The Young's modulus, elastic constant C12 and transverse speed of sound shown here were obtained from PBEsol calculations in the unnamed code for 7 crystals of three elements.

```
crystal            Young's modulus (GPa)  C12 (GPa)  transverse speed of sound (km/s)
MgNi2Sn (Heusler)                 140.37        113                               2.6
ThAlRh (P-62m)                    122.73         82                               2.1
InAgSe2 (P3m1)                     28.05         51                               1.3
Ta2Si3Ge (P4mm)                   336.39        154                               3.8
Zr2TaSi2 (P4/mbm)                 280.77         88                               3.8
Zn5Se2S3 (I-4m2)                   83.94         35                               2.6
Si14SnC (P-42m)                   143.29         68                               4.5
```

Ta2Si3Ge came out with the highest Young's modulus, 336.39 GPa, and InAgSe2 with the lowest Young's modulus, 28.05 GPa. I found that a higher Young's modulus usually went together with a higher transverse speed of sound. This did not hold for Ta2Si3Ge and Si14SnC. The Young's modulus of Ta2Si3Ge was higher, 336.39 GPa against 143.29 GPa, yet its transverse speed of sound was lower, 3.8 km/s against 4.5 km/s. Averaged over the 3 crystals that contain silicon, the Young's modulus was 253.48 GPa. For the other crystals it was 93.77 GPa.